### Calculated maximum gap near the Fermi level and defect formation energy for point defects in crystals that contain sulfur

The 13 point defects in crystals that contain sulfur in the following table were each treated with PBE+D3(BJ) in GPAW, and the table shows the calculated maximum gap near the Fermi level and defect formation energy.

| crystal | crystal structure | defect | max. gap near the Fermi level (eV) | defect formation energy (eV) |
|---|---|---|---|---|
| Hf3SeS5 | Cm | S vacancy (site 3 of 5), cell of 26 atoms | 1.03 | 4.01 |
| Mo4Se3S5 | P3m1 | Se-on-S antisite (site 4 of 5), cell of 36 atoms | 0.56 | 0.48 |
| Ga4Se3S | P3m1 | Se vacancy (site 3 of 3), cell of 31 atoms | 0.36 | 2.80 |
| Ga4TeSe2S | P3m1 | H interstitial, cell of 33 atoms | 0.23 | 1.71 |
| HfSn3SeS7 | P3m1 | Se-on-S antisite (site 4 of 7), cell of 36 atoms | 0.64 | 0.31 |
| Al2SeS | R3m | S vacancy, cell of 27 atoms | 1.09 | 3.88 |
| Sb4Te3S3 | R3m | H interstitial, cell of 31 atoms | 0.29 | 1.22 |
| In2SeS | R3m | In vacancy (next to 1 In and 3 Se), cell of 27 atoms | 0.90 | 2.58 |
| W2Mo2Se7S | P3m1 | W-on-Mo antisite (site 2 of 2), cell of 36 atoms | 0.68 | 0.35 |
| MoS2 | R3m | S vacancy (site 2 of 2), +1.5% biaxial strain in the (0001) plane, cell of 35 atoms | 0.31 | 1.82 |
| ZrS2 | CdI2 type | Zr interstitial, cell of 28 atoms | 0.29 | 2.79 |
| Al8Se7S | Cm | S-on-Se antisite (site 1 of 7), cell of 32 atoms | 1.20 | −0.52 |
| WMoSeS3 | P3m1 | S vacancy (site 6 of 6), cell of 35 atoms | 0.40 | 3.56 |

The S vacancy in Hf3SeS5 has the highest defect formation energy in the table, at 4.01 eV, whereas the lowest defect formation energy belongs to the S-on-Se antisite in Al8Se7S, at −0.52 eV. For this set of crystals, the defect formation energy neither rises nor falls consistently with the maximum gap near the Fermi level. All defects are neutral, and their energies refer to atoms exchanged with the pure elements.